### Crystals of space group Pm compared by density and effective hole mass

The rows hold 14 crystals of space group Pm. Their density and effective hole mass are calculated values, obtained with rev-vdW-DF2 in VASP. Unlike the other values, mean atomic mass is taken directly from the formula.

| crystal | mean atomic mass (u) | density (g/cm³) | hole mass (mₑ) |
|---|---|---|---|
| Hg4SeS3 | 122.2 | 7.96 | 0.719 |
| Sc2BiSbTe6 | 118.6 | 6.26 | 0.447 |
| Mo4Te7S | 109.1 | 7.40 | 3.147 |
| WMo3Te4Se3S | 104.3 | 7.52 | 1.534 |
| GePbSeS | 97.7 | 6.36 | 0.309 |
| InSbS | 89.5 | 4.84 | 0.702 |
| Mo4Te2Se3S3 | 81.0 | 6.46 | 1.176 |
| WMo3TeSe3S4 | 80.4 | 6.72 | 1.002 |
| Mo4TeSe4S3 | 77.0 | 6.39 | 1.105 |
| Ge3SnSe3S | 75.7 | 5.27 | 0.311 |
| Ge6Sn2Se5S3 | 72.8 | 5.10 | 0.345 |
| Ge8TeSe4S3 | 70.0 | 5.01 | 0.460 |
| SiAs2TeO8 | 36.1 | 4.06 | 0.757 |
| B2PN | 16.7 | 2.24 | 1.281 |

The density of Hg4SeS3 is the highest here, at 7.96 g/cm³. That of B2PN is the lowest, at 2.24 g/cm³. Sort the rows by mean atomic mass, and the density mostly rises along with it.

Compare Sc2BiSbTe6 with WMo3TeSe3S4. The mean atomic mass is 118.6 u for Sc2BiSbTe6 and 80.4 u for WMo3TeSe3S4. The density is 6.26 g/cm³ and 6.72 g/cm³. So Sc2BiSbTe6 has the higher mean atomic mass and yet the lower density. Sc2BiSbTe6 has heavier atoms than WMo3TeSe3S4 and is still less dense. The larger volume per atom of Sc2BiSbTe6 accounts for this: 31.466 Å³ against 19.870 Å³. InSbS and Mo4TeSe4S3 likewise go against the tendency. With 89.5 u, InSbS has the higher mean atomic mass of the two. Mo4TeSe4S3 has 77.0 u. Yet the density of InSbS, 4.84 g/cm³, is lower than that of Mo4TeSe4S3, 6.39 g/cm³. The density of InSbS is below that of Mo4TeSe4S3, though InSbS has the heavier atoms. Each atom of InSbS takes 30.695 Å³, against 20.005 Å³. Since density is mean atomic mass divided by volume per atom, that is the whole reason. The mean density is 6.28 g/cm³ for the 11 crystals that contain sulfur, and 4.19 g/cm³ for the rest.